Crystals that contain scandium: calculated band gaps

Consider the 8 crystals that contain scandium in the table below, whose band gaps have been obtained from PBE calculations run in PySCF. We start from structures that had already been relaxed with PBEsol. Note that the column for the mean atomic mass comes from the formula alone and not from the calculations.

<table>
<tr><th>crystal</th><th>mean atomic mass (u)</th><th>band gap (eV)</th></tr>
<tr><td>ScZnTlC2 (P-4m2)</td><td>67.7</td><td>0.000</td></tr>
<tr><td>ScAuGe (P6_3mc)</td><td>104.9</td><td>0.000</td></tr>
<tr><td>ScNi (CsCl type)</td><td>51.8</td><td>0.000</td></tr>
<tr><td>Sc2GeTe4 (Cccm)</td><td>96.1</td><td>0.148</td></tr>
<tr><td>ScPdSb (half-Heusler)</td><td>91.0</td><td>0.319</td></tr>
<tr><td>Sc3InN4 (I4/mmm)</td><td>38.2</td><td>0.568</td></tr>
<tr><td>Sc2O3 (P-4m2)</td><td>27.6</td><td>1.935</td></tr>
<tr><td>ScTaO4 (Pc)</td><td>48.3</td><td>2.993</td></tr>
</table>

If we order the crystals by band gap, the mean atomic mass mostly decreases along the list, so a larger band gap tends to come with a lower mean atomic mass. Sc2GeTe4 and ScZnTlC2 go against this tendency. Sc2GeTe4 has the larger band gap (0.148 eV against 0.000 eV), yet its mean atomic mass is higher: 96.1 u against 67.7 u.